# Volume per atom, density and formation energy across crystals that contain aluminium

Below you'll find volume per atom, density and formation energy for 15 crystals that contain aluminium. These are calculated values. I used VASP 6.6.1 with PBEsol. The mean atomic mass is not a result of the runs. It comes from the formula.

| crystal | volume per atom (Å³) | mean atomic mass (u) | density (g/cm³) | formation energy (eV/atom) |
|---|---|---|---|---|
| Li3AlGa2SO5 (P1) | 9.80 | 24.9 | 4.2 | -2.01 |
| Al6SbN5 (Cm) | 13.52 | 29.5 | 3.6 | -1.00 |
| Al3As3N8 (Pm) | 11.83 | 29.8 | 4.2 | -0.34 |
| MgSc2Al (Heusler) | 20.29 | 35.3 | 2.9 | -0.29 |
| Al2AsN (Pm) | 15.81 | 35.7 | 3.8 | -0.61 |
| V2AlBiO8 (P-1) | 11.21 | 38.8 | 5.8 | -2.30 |
| Al5Co2Cu (Pm) | 12.96 | 39.5 | 5.1 | -0.27 |
| Y2Al3In3N8 (R-3m) | 11.41 | 44.7 | 6.5 | -0.75 |
| Al3GaIn4N8 (P3m1) | 13.03 | 45.1 | 5.8 | -0.56 |
| AlGa3SbP3 (Pmm2) | 22.10 | 56.4 | 4.2 | -0.32 |
| AlInAsN (R3m) | 18.44 | 57.7 | 5.2 | -0.27 |
| Al2RuMo5 (P-4m2) | 14.70 | 79.3 | 9.0 | -0.22 |
| Nb3AlCuMo3 (R3) | 15.58 | 82.1 | 8.8 | -0.05 |
| Al2CoPt3 (P4mm) | 13.56 | 116.4 | 14.3 | -0.64 |
| AlGa5Bi6 (P3m1) | 31.74 | 135.8 | 7.1 | 0.08 |

- The highest density in the table belongs to Al2CoPt3 (14.3 g/cm³). The lowest belongs to MgSc2Al (2.9 g/cm³).
- There is a rough trend. A higher mean atomic mass mostly comes with a higher density.
- It doesn't hold for every pair. AlGa3SbP3 has a mean atomic mass of 56.4 u and V2AlBiO8 one of 38.8 u. Still, the density of AlGa3SbP3 (4.2 g/cm³) is lower than that of V2AlBiO8 (5.8 g/cm³).
- Volume per atom explains why AlGa3SbP3 is the less dense one. It is 22.10 Å³ for AlGa3SbP3 and 11.21 Å³ for V2AlBiO8. This outweighs the heavier atoms of AlGa3SbP3.

One caveat: some of these crystals exist only on paper. Whether all of them can be made is not shown by these calculations.